Table of mean nearest-neighbour distance and surface energy for films with (11-20) faces that contain carbon

For 17 films with (11-20) faces that contain carbon, mean nearest-neighbour distance and surface energy were computed using PBEsol in VASP 6.6.1, and the results are collected below.

```json
[
  {"crystal": "Zr2Hf2C3N(11-20)", "crystal structure": "R-3m", "film": "8.2 Å", "mean nearest-neighbour distance (Å)": 2.2039, "surface energy (J/m²)": 3.5},
  {"crystal": "NbC(11-20)", "crystal structure": "P6_3/mmc", "film": "4.7 Å", "mean nearest-neighbour distance (Å)": 2.1263, "surface energy (J/m²)": 3.4},
  {"crystal": "HfTiCN(11-20)", "crystal structure": "R3m", "film": "6.3 Å", "mean nearest-neighbour distance (Å)": 2.0285, "surface energy (J/m²)": 3.4},
  {"crystal": "TiMoC(11-20)", "crystal structure": "P3m1", "film": "7.5 Å", "mean nearest-neighbour distance (Å)": 2.0424, "surface energy (J/m²)": 3.3},
  {"crystal": "CrMoCN(11-20)", "crystal structure": "P3m1", "film": "4.2 Å", "mean nearest-neighbour distance (Å)": 1.9482, "surface energy (J/m²)": 2.9},
  {"crystal": "TaC(11-20)", "crystal structure": "WC type", "film": "10.6 Å", "mean nearest-neighbour distance (Å)": 2.1717, "surface energy (J/m²)": 2.9},
  {"crystal": "Ta2AlC(11-20)", "crystal structure": "R-3m", "film": "6.2 Å", "mean nearest-neighbour distance (Å)": 2.2829, "surface energy (J/m²)": 2.8},
  {"crystal": "SiC3(11-20)", "crystal structure": "R3m", "film": "7.1 Å", "mean nearest-neighbour distance (Å)": 1.5830, "surface energy (J/m²)": 2.3},
  {"crystal": "TaAlSiC(11-20)", "crystal structure": "R3m", "film": "6.1 Å", "mean nearest-neighbour distance (Å)": 2.1192, "surface energy (J/m²)": 2.1},
  {"crystal": "ZrSiC2(11-20)", "crystal structure": "R3m", "film": "4.9 Å", "mean nearest-neighbour distance (Å)": 1.9290, "surface energy (J/m²)": 1.8},
  {"crystal": "VInC2(11-20)", "crystal structure": "R3m", "film": "5.1 Å", "mean nearest-neighbour distance (Å)": 1.9067, "surface energy (J/m²)": 1.8},
  {"crystal": "SiSnC(11-20)", "crystal structure": "P3m1", "film": "7.3 Å", "mean nearest-neighbour distance (Å)": 2.0656, "surface energy (J/m²)": 1.6},
  {"crystal": "Y2MgC2(11-20)", "crystal structure": "P-6m2", "film": "7.5 Å", "mean nearest-neighbour distance (Å)": 2.2405, "surface energy (J/m²)": 1.3},
  {"crystal": "Si3PbC4(11-20)", "crystal structure": "P3m1", "film": "8.1 Å", "mean nearest-neighbour distance (Å)": 1.8516, "surface energy (J/m²)": 1.2},
  {"crystal": "SnC(11-20)", "crystal structure": "P3m1", "film": "7.1 Å", "mean nearest-neighbour distance (Å)": 1.8913, "surface energy (J/m²)": 1.0},
  {"crystal": "Si3C(11-20)", "crystal structure": "P3m1", "film": "8.4 Å", "mean nearest-neighbour distance (Å)": 1.9889, "surface energy (J/m²)": 0.7},
  {"crystal": "Ge4SnC(11-20)", "crystal structure": "P3m1", "film": "5.8 Å", "mean nearest-neighbour distance (Å)": 2.2405, "surface energy (J/m²)": 0.3}
]
```

Of all entries, Ta2AlC(11-20) has the largest mean nearest-neighbour distance (2.2829 Å) and SiC3(11-20) the smallest (1.5830 Å). For these entries, surface energy and mean nearest-neighbour distance appear unrelated.